Using UPET with PET-OMAD-S, the elastic constant C11 and formation energy were computed for 13 crystals of space group P4/mmm that contain silver. The table below summarises the results.

\begin{tabular}{lrr}
\hline
crystal & C11 (GPa) & formation energy (eV/atom) \\
\hline
Cs2AgBiI6 & 43 & -0.95 \\
Cs2AgSbI6 & 43 & -0.92 \\
CsAg4Se3 & 47 & -0.30 \\
Mg3Ag2P2S & 119 & -0.52 \\
InAg6Sn & 120 & -0.04 \\
Ti2CuAg & 142 & -0.02 \\
AlAg & 147 & -0.03 \\
CdCu2Ag & 156 & 0.06 \\
AgAu & 201 & -0.06 \\
TaNbAg2 & 236 & 0.28 \\
ZnAgPt6 & 274 & -0.15 \\
Cu2AgPt & 284 & -0.05 \\
AgPt & 324 & 0.07 \\
\hline
\end{tabular}

Crystals with a higher elastic constant C11 tended to have a higher formation energy as well. This tendency did not hold for ZnAgPt6 and Ti2CuAg. Although ZnAgPt6 had the higher elastic constant C11 (274 GPa against 142 GPa), its formation energy of −0.15 eV/atom was lower than the −0.02 eV/atom of Ti2CuAg. The 3 crystals that contain platinum had a mean elastic constant C11 of 294 GPa, compared with 125 GPa for the others.